The table below lists the ionisation energy, electron affinity and band gap of 7 films that contain zinc, calculated with vdW-DF-C09 in SIESTA 5.4.2. All calculations start from geometries relaxed with PBEsol.

\begin{tabular}{lrrrrr}
\hline
crystal & crystal structure & film & ionisation energy (eV) & electron affinity (eV) & band gap (eV) \\
\hline
MgZn4Se4S(11-20) & R3m & 8.0 Å & 6.0 & 3.587 & 2.42 \\
Mg2ZnO3(001) & C2/m & 17.0 Å & 5.5 & 3.331 & 2.19 \\
MgZn3O4(11-20) & P3m1 & 4.9 Å & 5.9 & 3.784 & 2.07 \\
BaZnO2(10-10) & P3\_121 & 17.0 Å & 3.6 & 1.591 & 2.04 \\
SrZnO2(001) & Pnma & 11.3 Å & 5.1 & 3.105 & 1.97 \\
Mg3ZnO4(11-20) & R-3m & 4.5 Å & 4.0 & 3.377 & 0.65 \\
ZnSiBiAs(11-20) & R3m & 8.3 Å & 4.6 & 4.361 & 0.27 \\
\hline
\end{tabular}

On the whole, the band gap is larger where the ionisation energy is higher, though the tendency is not strict. ZnSiBiAs(11-20) and BaZnO2(10-10) run against this tendency. ZnSiBiAs(11-20) has the higher ionisation energy of the two (4.6 eV against 3.6 eV), yet its band gap is smaller (0.27 eV against 2.04 eV). The highest ionisation energy in the table belongs to MgZn4Se4S(11-20), at 6.0 eV. The lowest belongs to BaZnO2(10-10), at 3.6 eV.